### Computed electron affinity and minimum direct gap of films that contain bromine

We calculate the electron affinity and minimum direct gap of 8 films that contain bromine with HSE06@PBE in GPAW 26.7.0 and collect the values in the table below. The calculations start from structures already relaxed with PBE.

| crystal | crystal structure | film | electron affinity (eV) | minimum direct gap (eV) |
|---|---|---|---|---|
| Li5I3Br2(110) | – | 11 Å, Br at the surface | 1.8 | 4.11 |
| PbSbBrO2(100) | I4mm | 7.9 Å | 3.3 | 2.88 |
| KBr(001) | rock salt | 6.7 Å | 1.4 | 5.42 |
| CsKBr2(11-20) | R-3m | 5.0 Å | 1.4 | 5.17 |
| Cs2PtBr4F2(110) | – | 8 Å, F at the surface | 3.9 | 2.93 |
| CsAuBr3(100) | I4/mmm | 15.9 Å | 5.0 | 1.73 |
| Cs2PtBr6(110) | – | 8 Å, Br at the surface | 4.5 | 2.75 |
| WSBr(001) | F-43m | 15.1 Å | 3.5 | 1.42 |

The table shows a tendency for the minimum direct gap to decrease as the electron affinity increases. Cs2PtBr6(110) breaks the pattern relative to WSBr(001). Its electron affinity is larger (4.5 eV against 3.5 eV), and still its minimum direct gap is larger (2.75 eV against 1.42 eV).